Using UPET with PET-OMAD-S, the density, formation energy and mean nearest-neighbour distance were calculated for 10 crystals of two elements, and the results are collected in the table below. The column with the mean atomic mass follows from the formula alone and is not a calculated result.

| crystal | structure | density (g/cm³) | mean atomic mass (u) | formation energy (eV/atom) | mean nearest-neighbour distance (Å) |
|---|---|---|---|---|---|
| Al6As | R-3m | 2.25 | 33.83 | 0.2142 | 2.4871 |
| VGa | P4/mmm | 7.41 | 60.33 | −0.2247 | 2.6254 |
| BeTe | NiAs type | 6.06 | 68.31 | 0.0607 | 2.6571 |
| Ti2Mo3 | C2/m | 8.27 | 76.72 | −0.0928 | 2.6725 |
| Mo5Ge3 | I4/mcm | 9.80 | 87.20 | −0.1754 | 2.5416 |
| PdSe | wurtzite | 7.15 | 92.70 | −0.0798 | 2.4235 |
| Mg3Bi2 | P-3m1 | 5.92 | 98.17 | −0.2417 | 2.9578 |
| BaSn | Cmcm | 5.57 | 128.02 | −0.7272 | 3.2698 |
| RuRe | R-3m | 17.02 | 143.64 | 0.0299 | 2.7031 |
| BiSb | zinc blende | 6.36 | 165.37 | 0.3269 | 3.0377 |

Knowing the density of a crystal here does not say much about its mean atomic mass.